Computed elastic constant C11, elastic constant C44 and formation energy, crystals of two elements

The table gives elastic constant C11, elastic constant C44 and formation energy for 20 crystals of two elements, calculated with AM05 in VASP.

| crystal | structure | C11 (GPa) | C44 (GPa) | formation energy (eV/atom) |
|---|---|---|---|---|
| LiCu | CsCl type | 41.5 | 46.4 | 0.1121 |
| HgTe | zinc blende | 49.8 | 21.2 | −0.1846 |
| NaCu2 | cubic Laves | 109.9 | 40.0 | 0.1870 |
| CuAg | CsCl type | 133.4 | 82.9 | 0.1099 |
| ZnCu | CsCl type | 141.5 | 101.0 | −0.1016 |
| NaPt2 | cubic Laves | 219.2 | 93.6 | −0.2561 |
| AlNi | CsCl type | 226.6 | 131.8 | −0.6833 |
| MnNi3 | Cu3Au type | 287.8 | 151.3 | −0.0848 |
| TiAs | rock salt | 310.8 | 40.4 | −0.8659 |
| Co3Pt | Cu3Au type | 326.9 | 171.5 | −0.0435 |
| InIr3 | Cu3Au type | 356.1 | 145.3 | 0.1539 |
| MnPt3 | Cu3Au type | 359.9 | 140.6 | −0.3037 |
| TiP | rock salt | 366.2 | 57.5 | −1.1597 |
| CoPt3 | Cu3Au type | 373.4 | 135.8 | −0.0564 |
| GaIr3 | Cu3Au type | 380.6 | 153.3 | −0.0373 |
| HfRu | CsCl type | 410.8 | 87.5 | −0.7656 |
| WMo | CsCl type | 530.5 | 131.3 | −0.0138 |
| HfC | rock salt | 558.9 | 175.7 | −0.9997 |
| TiC | rock salt | 564.8 | 171.5 | −0.8807 |
| TaC | rock salt | 784.5 | 181.5 | −0.6531 |

The elastic constant C11 ranges from 41.5 GPa for LiCu to 784.5 GPa for TaC. On the whole, the elastic constant C11 is higher where the elastic constant C44 is higher. MnNi3 and HfRu are an exception. The elastic constant C44 of MnNi3, 151.3 GPa, exceeds that of HfRu, 87.5 GPa, yet the elastic constant C11 of MnNi3 is lower: 287.8 GPa against 410.8 GPa.